Computed outward shift of the neighbours, maximum gap near the Fermi level and defect formation energy of selected point defects in crystals that contain selenium

For each of 11 point defects in crystals that contain selenium, the table records the outward shift of the neighbours, maximum gap near the Fermi level and defect formation energy as calculated with PBE+D3(BJ) in VASP.

| crystal | crystal structure | defect | mean outward shift of neighbours (Å) | max. gap near the Fermi level (eV) | defect formation energy (eV) |
|---|---|---|---|---|---|
| W4TeSe7 | P3m1 | Se vacancy (site 5 of 7), cell of 35 atoms | −0.12 | 0.549 | 3.11 |
| GaInSeS | R3m | S vacancy, cell of 27 atoms | −0.19 | 0.499 | 3.35 |
| W2TeSe3 | P3m1 | Se-on-W antisite (next to 6 Se), cell of 24 atoms | 0.09 | 0.300 | 4.40 |
| WMoSe3S | P3m1 | Se-on-S antisite, cell of 24 atoms | 0.03 | 0.739 | 0.54 |
| InSe | P-6m2 | Se vacancy (site 2 of 2), cell of 31 atoms | −0.27 | 0.326 | 2.34 |
| In2SeS | Cm | S-on-Se antisite (site 2 of 3), cell of 36 atoms | −0.04 | 0.518 | −0.23 |
| Mo2Se3S | P-6m2 | Se vacancy (site 1 of 3), cell of 35 atoms | −0.03 | 0.375 | 2.93 |
| W3MoSe4S4 | Cm | Se vacancy (site 4 of 4), cell of 23 atoms | −0.07 | 0.384 | 2.94 |
| Sn2SeS3 | P3m1 | S vacancy (site 1 of 3), cell of 23 atoms | 0.02 | 0.433 | 1.82 |
| WSeS | P-3m1 | Se-on-S antisite, cell of 24 atoms | 0.03 | 0.739 | 0.56 |
| MoSeS | P-6m2 | S-on-Se antisite, cell of 24 atoms | −0.02 | 0.679 | −0.55 |

The outward shift of the neighbours ranges from −0.27 Å for the Se vacancy in InSe to 0.09 Å for the Se-on-W antisite in W2TeSe3. No consistent connection between the outward shift of the neighbours and the maximum gap near the Fermi level can be seen among these crystals. Splitting the table gives a mean outward shift of the neighbours of −0.17 Å for the 3 crystals that contain indium and of −0.01 Å for all others. The energies given are for neutral defects, with atoms added or removed by exchange with the pure elements.